## Computed mean nearest-neighbour distance and bulk modulus for a set of crystals of space group P3m1

Using MACE 0.3.16 at the MACE-MPA-0+D3(BJ) level, we calculated the mean nearest-neighbour distance and bulk modulus of 11 crystals of space group P3m1. The results are tabulated below. Unlike the other columns, the mean atomic mass requires no calculation, as it is fixed by the formula.

| crystal | mean nearest-neighbour distance (Å) | mean atomic mass (u) | bulk modulus (GPa) |
|---|---|---|---|
| Mg2AsCl | 2.53 | 39.75 | 51.08 |
| Mg2Zn4Se5S | 2.45 | 61.42 | 59.68 |
| HfSeS | 2.57 | 96.51 | 35.92 |
| Si4SnC5 | 1.90 | 29.11 | 196.75 |
| AlGa2AsP2 | 2.37 | 50.55 | 88.05 |
| AlIn3Bi4 | 2.85 | 150.92 | 39.11 |
| ZnHgSe2 | 2.54 | 105.98 | 53.17 |
| MgGeN2 | 1.88 | 31.24 | 135.96 |
| Ga3InSe2S2 | 2.45 | 68.26 | 36.15 |
| Hf3PtSe5S3 | 2.56 | 101.80 | 44.24 |
| GaAlAs2 | 2.46 | 61.64 | 82.37 |

Crystals with a higher bulk modulus generally have a smaller mean nearest-neighbour distance, although the trend is not without exceptions. The tendency does not hold for ZnHgSe2 and Ga3InSe2S2. The bulk modulus is 53.17 GPa for ZnHgSe2 and 36.15 GPa for Ga3InSe2S2, while the mean nearest-neighbour distance is 2.54 Å and 2.45 Å respectively, so the mean nearest-neighbour distance of ZnHgSe2 is larger. For the 5 entries that contain selenium, the mean bulk modulus comes to 45.83 GPa. For all other entries it is 98.89 GPa.